Table of electron affinity, band gap and ionisation energy for films that contain gallium

Here are the electron affinity, band gap and ionisation energy of 9 films that contain gallium, as obtained from HSE06 calculations with the unnamed plane-wave code. The crystal structures were relaxed with PBEsol beforehand, and these calculations use those geometries.

<table>
<tr><th>crystal</th><th>crystal structure</th><th>film</th><th>electron affinity (eV)</th><th>band gap (eV)</th><th>ionisation energy (eV)</th></tr>
<tr><td>Al2GaSb3(11-20)</td><td>P3m1</td><td>10.9 Å</td><td>4.1</td><td>0.987</td><td>5.1</td></tr>
<tr><td>GaCuO2(100)</td><td>Pna2_1</td><td>13.3 Å</td><td>4.6</td><td>1.032</td><td>5.7</td></tr>
<tr><td>AlGaInSb3(100)</td><td>Imm2</td><td>11.1 Å</td><td>3.9</td><td>1.068</td><td>4.9</td></tr>
<tr><td>AlGa2SbAs2(11-20)</td><td>P3m1</td><td>8.2 Å</td><td>3.9</td><td>1.393</td><td>5.3</td></tr>
<tr><td>GaIn2As3(11-20)</td><td>P3m1</td><td>8.4 Å</td><td>3.7</td><td>1.636</td><td>5.3</td></tr>
<tr><td>Ga2HgSe2(010)</td><td>C2/m</td><td>3.7 Å</td><td>3.5</td><td>1.789</td><td>5.3</td></tr>
<tr><td>GaCuSe2(110)</td><td>I-42d</td><td>17.7 Å</td><td>3.9</td><td>1.811</td><td>5.7</td></tr>
<tr><td>GaP(110)</td><td>zinc blende</td><td>3.8 Å</td><td>3.5</td><td>2.562</td><td>6.1</td></tr>
<tr><td>ScGaO3(11-20)</td><td>R3c</td><td>10.3 Å</td><td>3.1</td><td>4.849</td><td>8.0</td></tr>
</table>

The band gap and the electron affinity tend to move in opposite directions in this table. An exception to this is GaCuSe2(110) compared with GaIn2As3(11-20). Its band gap is larger (1.811 eV against 1.636 eV), and still its electron affinity (3.9 eV) is larger than that of GaIn2As3(11-20) (3.7 eV). Of all entries, GaCuO2(100) has the largest electron affinity (4.6 eV), while the electron affinity of ScGaO3(11-20) is smallest (3.1 eV).